The table lists the volume per atom and bulk modulus of 9 crystals that contain selenium, as calculated with r2SCAN+rVV10 in the unnamed code.

```
crystal    structure  volume per atom (Å³)  bulk modulus (GPa)
Ge2SeS          R-3m                20.591                67.9
GaIn3Se3S       P3m1                27.415                29.2
WSe3            Cmcm                24.540                39.0
WMoSe6          Amm2                24.357                39.4
Pb3TeSeS        P3m1                29.616                52.5
In4Se3S         P3m1                28.764                28.7
InCuSe2        P-4m2                24.220                64.2
Se2C            Pa-3                29.353                 7.9
WMoSe2S2        P3m1                19.335                54.8
```

The bulk modulus ranges from 7.9 GPa for Se2C to 67.9 GPa for Ge2SeS. Crystals with a larger volume per atom tend to have a lower bulk modulus. An exception is formed by Pb3TeSeS and GaIn3Se3S: the volume per atom of Pb3TeSeS (29.616 Å³) is larger than that of GaIn3Se3S (27.415 Å³), yet its bulk modulus (52.5 GPa) is higher than that of GaIn3Se3S (29.2 GPa). Although WSe3 and InCuSe2 have almost equal volumes per atom, 24.540 Å³ and 24.220 Å³, their bulk moduli are clearly different, at 39.0 GPa and 64.2 GPa.